The table gives density and volume per atom for 14 crystals that contain antimony, calculated with PBEsol in VASP. Mean atomic mass is not a calculated result. It follows from the formula.

| crystal | structure | density (g/cm³) | volume per atom (Å³) | mean atomic mass (u) |
|---|---|---|---|---|
| Ga2SbP3 | Cmmm | 4.86 | 20.2 | 59 |
| Cs2LiSbCl6 | Fm-3m | 3.59 | 28.1 | 61 |
| Be2Sb3P | Cm | 5.79 | 19.8 | 69 |
| MgSiSb2 | I-42d | 4.09 | 30.0 | 74 |
| GaSbAs2 | P-4m2 | 5.18 | 27.3 | 85 |
| BeSnSb2 | P-4m2 | 5.53 | 27.9 | 93 |
| In3SbAs4 | R-3m | 6.95 | 22.9 | 96 |
| CdSiSb2 | P-4m2 | 5.30 | 30.1 | 96 |
| In2SbAs | P1 | 5.63 | 31.4 | 107 |
| GeSbTe3 | R3m | 6.64 | 28.9 | 115 |
| InSb | CsCl type | 7.58 | 25.9 | 118 |
| InSb3 | Fm-3m | 7.72 | 25.8 | 120 |
| InSb3 | R3m | 7.54 | 26.4 | 120 |
| PtSb | rock salt | 12.87 | 20.4 | 158 |

The density ranges from 3.59 g/cm³ for Cs2LiSbCl6 to 12.87 g/cm³ for PtSb. Crystals with a higher density mostly have a higher mean atomic mass as well. Not every pair follows the tendency. Be2Sb3P has a higher density than CdSiSb2 (5.79 g/cm³ and 5.30 g/cm³), but its mean atomic mass is lower (69 u and 96 u). Volume per atom explains it. For CdSiSb2 it is 30.1 Å³, for Be2Sb3P only 19.8 Å³. Since density is mean atomic mass divided by this volume, CdSiSb2 ends up less dense even with its heavier atoms.